**Calculated surface energy and mean nearest-neighbour distance for films with (0001) faces**

Below are calculated surface energy and mean nearest-neighbour distance for 14 films with (0001) faces. Method: EAM, program: LAMMPS.

```
crystal,crystal structure,film,surface energy (J/m²),mean nearest-neighbour distance (Å)
Re(0001),P6_3/mmc,11.2 Å,2.2,2.7218
Ag2Au7(0001),P-31m,14.2 Å,1.0,2.8183
AlAg(0001),R-3m,9.0 Å,0.8,2.8495
Co(0001),hcp,18.1 Å,2.3,2.4785
TaCo3(0001),R-3m,10.3 Å,2.0,2.5351
ReW3(0001),R-3m,4.5 Å,3.1,2.6305
TaW3(0001),R-3m,4.6 Å,3.1,2.6431
Fe3Ni2(0001),R-3m,8.2 Å,2.0,2.4170
Mg(0001),hcp,10.3 Å,0.4,3.1418
TaMo4(0001),R-3m,13.7 Å,2.6,2.6994
TiTa2(0001),P-3m1,14.1 Å,2.4,2.7661
Ni(0001),hcp,8.2 Å,1.4,2.4785
Fe2Ni(0001),P-3m1,4.9 Å,1.9,2.3982
W2Mo5(0001),R-3m,19.0 Å,2.7,2.6968
```

Within this table, knowing the surface energy doesn't help much in guessing the mean nearest-neighbour distance. The largest mean nearest-neighbour distance belongs to Mg(0001) (3.1418 Å), the smallest to Fe2Ni(0001) (2.3982 Å).